Formation energies of crystals that contain antimony

Calculations with PBE in VASP give the formation energies of the 13 crystals that contain antimony shown in the table. The mean atomic mass follows from the formula alone and is not computed.

```
crystal             formation energy (eV/atom)  mean atomic mass (u)
Au2PdSn2Sb (P-4m2)                       −0.06                 143.3
YOs4Sb12 (Im-3)                          −0.12                 135.9
TaNb3Sb4 (Cm)                            −0.11                 118.3
In5Sb4P (R3m)                            −0.11                 109.2
Tl6SbAsO6 (Cm)                           −0.85                 108.5
GaIn2SbAs2 (Imm2)                        −0.22                  95.2
Ga4Sb3As (P3m1)                          −0.17                  89.9
AuSbO2 (R-3m)                            −0.62                  87.7
AlGa4Sb3AsP (Cm)                         −0.23                  77.7
AlGa2SbAs2 (P1)                          −0.29                  73.0
AlGa3SbAs3 (Cm)                          −0.31                  72.8
TaSbO4 (Pnna)                            −2.26                  61.1
Ga3SbS4 (I4/mmm)                         −0.26                  57.4
```

Of all entries, Au2PdSn2Sb has the highest formation energy (−0.06 eV/atom) and TaSbO4 the lowest (−2.26 eV/atom). A higher formation energy mostly goes with a higher mean atomic mass in this table. The trend does not hold for every pair. AlGa4Sb3AsP has the higher formation energy (−0.23 eV/atom against −0.85 eV/atom), yet its mean atomic mass is lower than that of Tl6SbAsO6 (77.7 u against 108.5 u). Another counterexample follows from the values for Ga3SbS4 and AuSbO2. The formation energy is −0.26 eV/atom for Ga3SbS4 and −0.62 eV/atom for AuSbO2, and the mean atomic mass is 57.4 u for Ga3SbS4 and 87.7 u for AuSbO2, so Ga3SbS4 has the higher formation energy but its mean atomic mass is lower. Split the table into the 3 crystals that contain oxygen and the rest. The mean formation energy is −1.24 eV/atom for the first group and −0.19 eV/atom for the second.